The table lists the density, minimum direct gap, volume per atom and formation energy of 13 crystals of space group Cm that contain antimony. All values were calculated with PBEsol in VASP 6.6.1.

```
crystal         density (g/cm³)  minimum direct gap (eV)  volume per atom (Å³)  formation energy (eV/atom)
Ga6SbAsP4                   4.7                    0.737                  21.7                      -0.316
Al3InSbAs3                  4.4                    0.847                  25.7                      -0.273
Al3Ga2Sb2As3                4.6                    0.920                  25.1                      -0.267
Ga4SbAsP2                   4.9                    0.219                  22.7                      -0.260
AlGa2SbAs2                  4.9                    0.520                  24.7                      -0.253
Ga3SbAsP                    5.1                    0.345                  23.5                      -0.249
Al5In3Sb4As2P2              4.5                    0.455                  27.0                      -0.188
Al4Ga2Sb5As                 4.6                    0.467                  28.0                      -0.142
Ga4SbAs2P3                  4.7                    0.539                  22.7                      -0.138
AlGa3Sb4                    5.2                    0.202                  28.7                      -0.115
Al4InSb5                    4.6                    1.026                  30.3                      -0.102
AlGaInSb3                   5.2                    0.267                  30.7                      -0.094
AlIn2Sb3                    5.3                    0.205                  32.8                      -0.078
```

At the top of the range in formation energy stands AlIn2Sb3, with -0.078 eV/atom. At the bottom stands Ga6SbAsP4, with -0.316 eV/atom. The volume per atom and the formation energy tend to rise together. A larger volume per atom is mostly found with a higher formation energy. One exception is Al3InSbAs3 compared with Ga4SbAs2P3: Al3InSbAs3 has the larger volume per atom of the two (25.7 Å³ against 22.7 Å³), yet its formation energy is lower (-0.273 eV/atom against -0.138 eV/atom). If only the 9 crystals that contain arsenic are taken, the mean formation energy is -0.232 eV/atom. For the others, the mean is -0.097 eV/atom.

Whether each of these crystals can actually be made is not shown by such calculations. Some are known only on paper.